### Table: minimum direct gap, surface energy and ionisation energy of films that contain strontium

I've put the minimum direct gap, surface energy and ionisation energy of 11 films that contain strontium into the table below. The figures come from PBE calculations run in VASP.

| crystal | crystal structure | film | minimum direct gap (eV) | surface energy (J/m²) | ionisation energy (eV) |
|---|---|---|---|---|---|
| SrCaGe(001) | Pnma | 18.4 Å | 0.2 | 0.6 | 2.524 |
| NaSrP(10-10) | P-62m | 13.3 Å | 0.6 | 0.7 | 2.682 |
| Sr4As2O(100) | I4/mmm | 4.9 Å | 0.7 | 0.5 | 2.729 |
| SrCaCu2Sb2(11-20) | P-3m1 | 4.5 Å | 1.0 | 0.7 | 3.963 |
| BaSrO2(110) | P4/mmm | 10.9 Å | 1.9 | 0.3 | 3.037 |
| SrH2(311) | fluorite | 10.6 Å | 2.2 | 0.7 | 3.907 |
| SrTiO3(100) | I4/mcm | 5.6 Å | 3.1 | 0.8 | 5.453 |
| SrCaH4(100) | Pmn2_1 | 7.5 Å | 3.3 | 0.5 | 4.340 |
| SrI2(100) | Pnma | 6.3 Å | 4.0 | 0.1 | 6.407 |
| SrPbF4(11-20) | R-3m | 4.2 Å | 5.3 | 0.3 | 6.735 |
| SrF2(111) | fluorite | 10.1 Å | 6.4 | 0.3 | 7.658 |

- Of all the crystals here, SrF2(111) has the highest ionisation energy (7.658 eV) and SrCaGe(001) the lowest (2.524 eV).
- Broadly, the higher the ionisation energy, the larger the minimum direct gap, though the rule is not strict.
- There are exceptions, such as SrCaCu2Sb2(11-20) compared with BaSrO2(110). The ionisation energy is higher for SrCaCu2Sb2(11-20), at 3.963 eV rather than 3.037 eV, and yet the minimum direct gap is smaller, at 1.0 eV rather than 1.9 eV.